Mean nearest-neighbour distance and band gap for a set of crystals of three elements

For 17 crystals of three elements, the mean nearest-neighbour distance and band gap given below were obtained from rev-vdW-DF2 calculations carried out in VASP 6.6.1.

```
crystal    structure  mean nearest-neighbour distance (Å)  band gap (eV)
ZnCd2F6         Immm                               2.2308          2.893
NbS2Br2          P-1                               2.4009          1.379
Al5In3Se8         Cm                               2.4861          1.124
AlInSe2           Cm                               2.4917          1.060
KBiO2           R-3m                               2.5262          0.952
CrHg2O4         C2/c                               1.8134          0.857
Mo4Se5S3          Pm                               2.4624          0.767
Sc3GaN4         Pmmm                               2.2020          0.484
Sn5Se6S4       P-3m1                               2.6798          0.372
Ge2SO          P-4m2                               2.3572          0.150
Ta3AlC         Pm-3m                               2.3142          0.000
GaIrO4        I4_1md                               1.9426          0.000
Ga8As3N5        P3m1                               2.1440          0.000
Zr2TeS3         P3m1                               2.6374          0.000
HfTaSe4         P2/m                               2.6226          0.000
GaAuO2           R3m                               1.9665          0.000
PtMoTe4         P2/m                               2.7159          0.000
```

The mean nearest-neighbour distance shows no systematic dependence on the band gap for these crystals.